Films that contain calcium: surface energy, minimum direct gap, ionisation energy and electron affinity

Below are the surface energy, minimum direct gap, ionisation energy and electron affinity of 13 films that contain calcium. The calculations used PBEsol as implemented in VASP 6.6.1.

```
crystal           crystal structure    film  surface energy (J/m²)  minimum direct gap (eV)  ionisation energy (eV)  electron affinity (eV)
Ca2NCl(11-20)                  R-3m   7.2 Å                  0.992                     1.31                    2.91                    1.63
Ca2BrN(11-20)                  R-3m   5.5 Å                  0.958                     0.72                    2.94                    2.31
SrCa3O4(11-20)                 R-3m   6.9 Å                  1.374                     2.27                    3.59                    1.32
Ca2SbBr(11-20)                P-6m2   5.3 Å                  0.311                     1.55                    4.25                    2.77
CaH2(010)                      Pnma   7.1 Å                  0.747                     3.16                    4.35                    1.40
Ca3In2As4(001)                 Pnnm   4.3 Å                  0.765                     0.95                    4.44                    3.50
CaAlCuSb2(11-20)               P3m1   4.4 Å                  0.490                     1.43                    4.57                    3.36
CaMgC2N4(010)                  C2/m   8.6 Å                  0.603                     3.17                    4.67                    1.60
CaHF(110)              half-Heusler   7.6 Å                  0.594                     4.26                    4.91                    0.91
CaAlInO4(11-20)                 R3m   8.5 Å                  0.702                     1.95                    4.95                    3.00
CaI2(001)                      Pnnm   9.1 Å                  0.266                     3.81                    6.23                    2.42
SrCa2F6(100)                 I4/mmm   3.9 Å                  0.527                     6.01                    7.22                    1.21
CaSO4(110)                    F-43m  12.0 Å                  0.191                     4.90                    7.32                    2.43
```

Crystals with a higher ionisation energy mostly have a larger minimum direct gap as well. Ca3In2As4(001) and SrCa3O4(11-20) run counter to this tendency. The ionisation energy of Ca3In2As4(001) (4.44 eV) exceeds that of SrCa3O4(11-20) (3.59 eV), whereas the minimum direct gap of Ca3In2As4(001) (0.95 eV) is smaller than that of SrCa3O4(11-20) (2.27 eV). Similar ionisation energies do not guarantee similar minimum direct gaps: CaHF(110) has 4.91 eV and 4.26 eV, CaAlInO4(11-20) has 4.95 eV and 1.95 eV.